This table holds calculated band gaps for 13 crystals that contain strontium. The method was HSE06@PBE, run in GPAW. The crystal structures were relaxed beforehand with r2SCAN. Unlike the other columns, the mean atomic mass is fixed by the formula. It was not calculated. These calculations do not tell whether each crystal can be made. Some of them are only hypothetical.

| crystal | structure | band gap (eV) | mean atomic mass (u) |
|---|---|---|---|
| NaSrIn3P4 | P-43m | 0.9 | 64.3 |
| Sr2Si | Pnma | 0.9 | 67.8 |
| SrH2 | fluorite | 1.8 | 29.9 |
| SrAu2O4 | I4_1/a | 3.2 | 77.9 |
| SrCaS2 | P4/mmm | 3.6 | 48.0 |
| Sr3HfSn2O9 | P4/mmm | 3.6 | 54.9 |
| SrSnO3 | P6_3mc | 4.1 | 50.9 |
| SrSi6N8 | Imm2 | 4.5 | 24.5 |
| Sr2CdWO6 | Imm2 | 4.8 | 56.7 |
| SrMoO4 | I4_1/a | 5.6 | 41.3 |
| SrZrO3 | Pnma | 5.6 | 45.4 |
| Ba3SrTa2O9 | P6_3/mmc | 5.7 | 67.0 |
| BaSrHfSnO6 | I-4 | 5.9 | 61.8 |

The band gap is almost equal for SrMoO4 (5.6 eV) and Ba3SrTa2O9 (5.7 eV). The mean atomic mass is not: 41.3 u for SrMoO4, 67.0 u for Ba3SrTa2O9. Knowing the band gap of a crystal in this table says little about its mean atomic mass. 8 crystals in the table contain oxygen. Their mean band gap is 4.8 eV. The others average 2.3 eV.